Calculations with LDA, carried out in VASP, gave the densities of states near the Fermi level of 18 crystals of space group P3m1 shown in the table. All crystal structures had been relaxed with PBE before these calculations. The mean atomic mass was not calculated but followed directly from the formula of each crystal.

| crystal | mean atomic mass (u) | DOS within 0.2 eV of the Fermi level (states/eV per atom) |
|---|---|---|
| Ge5Sn | 80 | 0.079 |
| TaSi3C4 | 39 | 0.303 |
| NiPdTeSe | 93 | 0.597 |
| GeSnPb2 | 151 | 0.406 |
| InAu2Sb3 | 146 | 0.579 |
| HfSiSnC | 84 | 0.434 |
| GaInSbAs | 95 | 0.127 |
| Hf2GeSn | 137 | 1.093 |
| Al3CuIr | 67 | 0.202 |
| WSi3C4 | 40 | 0.222 |
| MnNiTeSe | 80 | 0.588 |
| Al3NiPt | 67 | 0.217 |
| VSiC2 | 26 | 0.459 |
| TaC | 96 | 0.468 |
| SiGe3Sn4 | 90 | 0.048 |
| InCuAu | 125 | 0.330 |
| TiMoC | 52 | 0.678 |
| CaAl2GaAs | 48 | 0.231 |

Within this table, the mean atomic mass could not be predicted from the density of states near the Fermi level. A similar density of states near the Fermi level did not imply a similar mean atomic mass: InAu2Sb3 (0.579 states/eV per atom) and MnNiTeSe (0.588 states/eV per atom) had values of mean atomic mass of 146 u and 80 u, respectively. With 1.093 states/eV per atom, Hf2GeSn showed the highest density of states near the Fermi level of all entries. At the other end, the density of states near the Fermi level of SiGe3Sn4 was 0.048 states/eV per atom.